# Calculated lattice parameter a and formation energy for crystals of space group Imma that contain fluorine

For 7 crystals of space group Imma that contain fluorine the calculated lattice parameter a and formation energy are given below. The calculations used PBE+U and were run in VASP 6.6.1. Unlike the other columns, the mean atomic mass is taken from the formula rather than calculated.

| crystal | a (Å) | mean atomic mass (u) | formation energy (eV/atom) |
|---|---|---|---|
| MnCrTl2F7 | 7.914 | 59.0 | −2.703 |
| CsMgFeF6 | 7.358 | 36.3 | −3.216 |
| RbMgFeF6 | 7.286 | 31.1 | −3.196 |
| Na2MnPdF7 | 7.708 | 30.9 | −2.509 |
| KMnGaF6 | 7.382 | 30.9 | −3.008 |
| Li2InNiF7 | 7.566 | 29.1 | −2.763 |
| KMgFeF6 | 7.233 | 25.9 | −3.178 |

The largest lattice parameter a in the table belongs to MnCrTl2F7 (7.914 Å), the smallest to KMgFeF6 (7.233 Å). In most pairs of crystals, the one with the larger lattice parameter a also has the higher formation energy.

The tendency does not hold for CsMgFeF6 and KMgFeF6. Although CsMgFeF6 has the larger lattice parameter a, 7.358 Å compared with 7.233 Å, its formation energy of −3.216 eV/atom is lower than the −3.178 eV/atom of KMgFeF6. The mean lattice parameter a is 7.292 Å for the 3 crystals that contain magnesium and 7.643 Å for the rest. The series KMgFeF6 7.233 Å, RbMgFeF6 7.286 Å, CsMgFeF6 7.358 Å shows the lattice parameter a increasing with each step down the group.